**Table of density, maximum atomic spin moment and mean nearest-neighbour distance for crystals of space group Cmcm**

VASP was used with r2SCAN to calculate the density, maximum atomic spin moment and mean nearest-neighbour distance of 6 crystals of space group Cmcm. The table gives the results. Unlike the other columns, the mean atomic mass is fixed by the formula. It was not calculated.

```
crystal,mean atomic mass (u),density (g/cm³),max. spin moment of an atom (μB),mean nearest-neighbour distance (Å)
VZnO3,32.9,3.901,1.03,1.822
VNiO3,31.5,3.851,1.65,1.822
CoSO4,25.8,3.888,2.73,1.561
CrSbO4,39.6,5.389,2.84,1.903
MnHO2,22.0,4.187,3.85,1.582
VMnCuO4,33.3,4.844,4.44,1.823
```

The density is highest for CrSbO4 and lowest for VNiO3. The values are 5.389 g/cm³ and 3.851 g/cm³. Crystals with a larger mean nearest-neighbour distance mostly have a higher density as well. Check VNiO3 and MnHO2 for yourself. VNiO3 has the larger mean nearest-neighbour distance (1.822 Å, against 1.582 Å for MnHO2), yet its density (3.851 g/cm³) is lower than that of MnHO2 (4.187 g/cm³). With 1.822 Å and 1.823 Å, the mean nearest-neighbour distance of VNiO3 and VMnCuO4 is nearly the same. The density of VNiO3 is 3.851 g/cm³, that of VMnCuO4 is 4.844 g/cm³.